We look at 14 point defects in crystals that contain antimony. The table gives their change in volume per atom and distance to the site's neighbours. The values were calculated in VASP with PBEsol.

```
crystal,crystal structure,defect,change in volume (%),mean distance to neighbours (Å)
FeSbO3,R3c,"Zn-doped, cell of 30 atoms",-5.3,2.0720
Ga2In2SbAs3,R3m,"Hg-doped, cell of 32 atoms",0.7,2.6110
BaPtSb,P-6m2,"In-doped, cell of 24 atoms",-0.1,2.6549
Al3GaBiSb3,Pmm2,"Si-doped, cell of 32 atoms",0.7,2.6550
In3Sb2As,Imm2,"25% S, −0.75% biaxial strain in the (100) plane",-1.7,2.6637
GaInSbAs,Pmm2,"12.5% Cd, −1.5% biaxial strain in the (001) plane",0.6,2.6831
Al3InSbP3,Pmm2,"Pb-doped, cell of 32 atoms",1.2,2.6881
ZnSnSb2,I-42d,"In-doped, cell of 32 atoms",-0.5,2.8047
Y2CoAgSb2,R3m,14.3% Pt,-0.2,2.8222
In8Sb3As2P3,Pm,12.5% Pb,2.4,2.8391
GaIn2Sb3,Imm2,"Sn-doped, cell of 30 atoms",2.1,2.8499
Na6HgSb,P-6m2,"Sn-doped, cell of 48 atoms",0.1,3.3699
CaGaAgSb2,P3m1,"In-doped, cell of 30 atoms",-0.5,3.4774
Rb2KAu3Sb2,R-3m,"Sr-doped, cell of 32 atoms",-0.7,3.9779
```

Sort the crystals by distance to the site's neighbours. The change in volume per atom then rises and falls without a clear trend. Of all the crystals, Sr-doped Rb2KAu3Sb2 has the largest distance to the site's neighbours. It is 3.9779 Å. At the other end stands Zn-doped FeSbO3, with 2.0720 Å.